Band gaps in crystals that contain zinc

I ran WC calculations in SIESTA for 6 crystals that contain zinc, and the table collects the resulting band gaps. I used crystal structures that had already been relaxed with PBEsol. Unlike the other values, the mean atomic mass comes straight from the chemical formula.

```
crystal    structure  mean atomic mass (u)  band gap (eV)
MgZn2O3       Cmc2_1                    34          1.716
Ca5Zn2O7        C2/m                    32          3.134
ZnCdHgTe3       Imm2                   127          0.407
Zn3CdS4        P-43m                    55          1.940
ZnGe2H6       I4/mmm                    24          0.000
MnZnTe2        P-4m2                    94          1.256
```

Knowing the mean atomic mass of a crystal in this table does not help much in guessing its band gap. The band gaps range from 0.000 eV for ZnGe2H6 up to 3.134 eV for Ca5Zn2O7.